Listed here are 11 crystals of three elements together with their density of states near the Fermi level, formation energy and volume per atom. The values come from r2SCAN calculations run in the unnamed code. Unlike the other columns, the mean atomic mass is taken from the formula, not calculated.

```
crystal	structure	DOS within 0.2 eV of the Fermi level (states/eV per atom)	formation energy (eV/atom)	volume per atom (Å³)	mean atomic mass (u)
ZrTi3N4	I4/mmm	0.415	-1.89	10.218	36.36
Sc5As4Se	I4/m	0.215	-1.71	20.467	60.34
Ti3SbO2	P-3m1	0.795	-1.69	12.851	49.56
Sr2Cu3O5	Cmmm	0.311	-1.68	13.142	44.59
Zr2HfC3	P-3m1	0.128	-1.09	12.880	66.16
Ti2SiC	Pmmn	0.343	-0.65	13.231	33.96
Sc2AlGa	P4/mmm	0.392	-0.56	18.905	46.65
Co2PtSi6	Immm	0.268	-0.44	13.511	53.50
VSiGe	F222	0.516	-0.23	13.493	50.55
GaInAs2	C2/m	0.553	-0.08	20.895	83.60
CdAg5Pb2	Pmm2	0.262	0.05	20.851	133.27
```

The largest volume per atom in the table belongs to GaInAs2, at 20.895 Å³, and the smallest to ZrTi3N4, at 10.218 Å³. As a rule, the formation energy is higher where the volume per atom is larger, though the trend is not strict. The trend does not hold for Sc5As4Se and Ti2SiC. Although Sc5As4Se has a larger volume per atom (20.467 Å³ versus 13.231 Å³), its formation energy is lower, at -1.71 eV/atom compared with -0.65 eV/atom. Compare Sr2Cu3O5 (volume per atom 13.142 Å³, formation energy -1.68 eV/atom) with Ti2SiC (volume per atom 13.231 Å³, formation energy -0.65 eV/atom): the first property is nearly equal, the second is not.